Here we compare 8 elemental crystals in terms of their Sommerfeld coefficient, quasiparticle mass enhancement and maximum instantaneous d-shell moment. The values were computed with PBEsol+DMFT, using w2dynamics. Before these calculations, all structures were relaxed with PBEsol. The calculations assume a paramagnet at 600 K.

| crystal | Sommerfeld coefficient γ (mJ/(K²·mol of atoms)) | mass enhancement | max. instantaneous moment of a d shell (μB) |
|---|---|---|---|
| Mo (fcc) | 3.31 | 1.13 | 1.769 |
| Ti (hcp) | 2.58 | 1.20 | 1.677 |
| Pd (hcp) | 7.58 | 1.29 | 0.732 |
| Fe (hcp) | 4.22 | 1.53 | 1.847 |
| Fe (fcc) | 7.25 | 1.87 | 1.908 |
| Ni (fcc) | 21.97 | 2.23 | 1.039 |
| Mn (bcc) | 12.21 | 2.24 | 2.203 |
| Ni (R-3m) | 23.52 | 2.24 | 1.041 |

The Sommerfeld coefficient is largest for Ni (R-3m) (23.52 mJ/(K²·mol of atoms)) and smallest for Ti (2.58 mJ/(K²·mol of atoms)). There is a general tendency for the quasiparticle mass enhancement to be larger where the Sommerfeld coefficient is larger. Compare Mo with Ti. Although Mo has the larger Sommerfeld coefficient (3.31 mJ/(K²·mol of atoms) versus 2.58 mJ/(K²·mol of atoms)), its quasiparticle mass enhancement of 1.13 is smaller than that of Ti, which is 1.20.